### Density, minimum direct gap and volume per atom in a set of crystals that contain cadmium

I used VASP with r2SCAN to calculate the density, minimum direct gap and volume per atom of 10 crystals that contain cadmium, and the table lists the results.

\begin{tabular}{lrrr}
\hline
crystal & density (g/cm³) & minimum direct gap (eV) & volume per atom (Å³) \\
\hline
Cd3SeS2 (Cmc2\_1) & 5.0 & 1.43 & 26.57 \\
K4CdSb2 (R-3m) & 2.7 & 1.20 & 45.00 \\
Zn3Cd2Se4S (R3m) & 5.2 & 1.32 & 24.43 \\
CdP2 (P4\_32\_12) & 4.1 & 1.82 & 23.34 \\
Cd6TeS5 (P31m) & 4.9 & 1.39 & 26.90 \\
MgCdSe2 (P-4m2) & 4.4 & 2.04 & 27.49 \\
MgCd7O8 (Cm) & 6.2 & 0.49 & 15.82 \\
MgCd4O5 (R-3m) & 7.4 & 0.62 & 12.39 \\
Cd4HgSe5 (I-4m2) & 6.0 & 0.62 & 29.07 \\
Cd4TeS3 (P-4m2) & 5.1 & 0.97 & 27.67 \\
\hline
\end{tabular}

Of the crystals in the table, MgCd4O5 has the highest density (7.4 g/cm³) and K4CdSb2 the lowest (2.7 g/cm³). Where one crystal has a larger minimum direct gap than another, its density is in most cases lower. Cd3SeS2 does not fit this tendency: its minimum direct gap is larger than that of K4CdSb2 (1.43 eV against 1.20 eV), yet its density is higher (5.0 g/cm³ against 2.7 g/cm³). Taking the 3 crystals that contain magnesium as a group, I obtain a mean density of 6.0 g/cm³, against 4.7 g/cm³ for all other entries.